## Density and volume per atom across a set of crystals that contain antimony

Calculations with SevenNet-0+D3(BJ) in SevenNet 0.13.0 provide the density and volume per atom of the 13 crystals that contain antimony gathered in the table below. Unlike the other columns, the mean atomic mass requires no calculation of this kind, since it is fixed by the formula alone.

```
crystal       structure  density (g/cm³)  volume per atom (Å³)  mean atomic mass (u)
Bi5SbTe6           P3m1              8.0                 33.22                 161.0
In2Sb2Te3Se3         Cm              6.4                 28.26                 109.3
In2BiSb           P-4m2              6.3                 36.72                 140.1
Sb2TeSe2           R-3m              6.3                 27.77                 105.8
BiSb3Te3S3           Cm              6.3                 27.93                 105.3
Sc2Sb2Te5Se         R3m              6.0                 29.00                 105.0
Cu2BiSbS4        P2_1/m              5.9                 20.54                  73.3
Ga5Sb4As           Imm2              5.5                 27.45                  91.1
Ga2In2SbAs2P         C2              5.3                 26.10                  84.0
AlGa5Sb6           P3m1              5.3                 28.85                  92.2
SbI3                R-3              5.1                 40.55                 125.6
SbSCl              Pnma              4.4                 24.02                  63.1
Al2SbAs            P3m1              4.0                 25.72                  62.7
```

Among these crystals the volume per atom is largest for SbI3, at 40.55 Å³, and smallest for Cu2BiSbS4, at 20.54 Å³. The mean atomic mass and the volume per atom tend to go together: where the mean atomic mass is higher, the volume per atom is mostly larger as well. The tendency does not hold everywhere. Compared with AlGa5Sb6, Sb2TeSe2 has the higher mean atomic mass (105.8 u against 92.2 u) but a volume per atom that is smaller, 27.77 Å³ against 28.85 Å³. Grouping the crystals shows a mean volume per atom of 24.16 Å³ for the 3 that contain sulfur, set against 30.36 Å³ for all the others.